# Calculated electron affinity, ionisation energy and minimum direct gap of sheets that contain sulfur

The table below gives the electron affinity, ionisation energy and minimum direct gap of 10 sheets that contain sulfur, calculated with MS2 in GPAW. All structures had first been relaxed with PBE+D3(BJ), and the calculations were made on those.

```
crystal                          form  electron affinity (eV)  ionisation energy (eV)  minimum direct gap (eV)
SnS2                     single layer                    5.06                   7.038                     2.23
GaSBr                        2 layers                    4.87                   6.654                     1.86
HfS2                         2 layers                    5.23                   6.609                     2.23
PtS2                     single layer                    4.49                   6.598                     2.22
Al2SeS                   single layer                    3.95                   6.361                     3.07
InS      turned 180°, S over a hollow                    4.59                   6.266                     1.70
GaS               parallel, S over Ga                    3.89                   6.172                     2.69
MoS2            turned 180°, S over S                    4.32                   5.877                     1.78
WS2                          2 layers                    3.95                   5.409                     1.94
WSeS                         4 layers                    3.65                   4.592                     1.78
```

In the table, HfS2 has the largest electron affinity and WSeS the smallest electron affinity, with values of 5.23 eV and 3.65 eV respectively. The ionisation energy and the electron affinity tend to rise together: crystals with a higher ionisation energy mostly show a larger electron affinity. For Al2SeS and MoS2 the tendency is reversed. The ionisation energy is 6.361 eV for Al2SeS and 5.877 eV for MoS2, while the electron affinity is 3.95 eV and 4.32 eV, so that the electron affinity of Al2SeS is smaller despite its higher ionisation energy.